## Films that contain tellurium, minimum direct gap, mean nearest-neighbour distance and surface energy

I ran PBE calculations in GPAW 26.7.0 on 11 films that contain tellurium to get their minimum direct gap, mean nearest-neighbour distance and surface energy. The table gives the results.

| crystal | crystal structure | film | minimum direct gap (eV) | mean nearest-neighbour distance (Å) | surface energy (J/m²) |
|---|---|---|---|---|---|
| Zn3Te2S(100) | I-4m2 | 4.2 Å | 1.784 | 2.44 | 0.195 |
| Ga2Te3(010) | Cc | 19.3 Å | 0.963 | 2.62 | 0.261 |
| ZnTe(11-20) | wurtzite | 10.9 Å | 1.847 | 2.63 | 0.208 |
| MgZnTe2(100) | Pmn2_1 | 4.5 Å | 2.837 | 2.63 | 0.203 |
| ZnCdTe2(11-20) | R3m | 9.0 Å | 1.520 | 2.68 | 0.194 |
| Hg2TeSe(11-20) | P3m1 | 9.1 Å | 0.782 | 2.70 | 0.073 |
| ZnHg2Te3(010) | Imm2 | 13.8 Å | 0.587 | 2.73 | 0.122 |
| Li2Te(110) | antifluorite | 11.5 Å | 2.750 | 2.77 | 0.321 |
| Cd2SnTe3(100) | I4/mmm | 4.4 Å | 1.011 | 2.86 | 0.139 |
| CdSnTe2(11-20) | R-3m | 8.9 Å | 0.937 | 2.86 | 0.157 |
| TlAgTe(010) | Pnma | 4.9 Å | 0.528 | 2.90 | 0.173 |

The largest minimum direct gap here belongs to MgZnTe2(100), at 2.837 eV. At the other end is TlAgTe(010), with 0.528 eV. There is a tendency for the surface energy to be higher in crystals whose minimum direct gap is larger, but it does not hold for every pair.

Zn3Te2S(100) does not fit this: its minimum direct gap is larger than that of Ga2Te3(010) (1.784 eV against 0.963 eV), yet its surface energy is lower (0.195 J/m² against 0.261 J/m²). I see the same kind of exception for Hg2TeSe(11-20) and TlAgTe(010). With 0.782 eV, Hg2TeSe(11-20) has a larger minimum direct gap than TlAgTe(010) with 0.528 eV, but its surface energy of 0.073 J/m² is lower than the 0.173 J/m² of TlAgTe(010).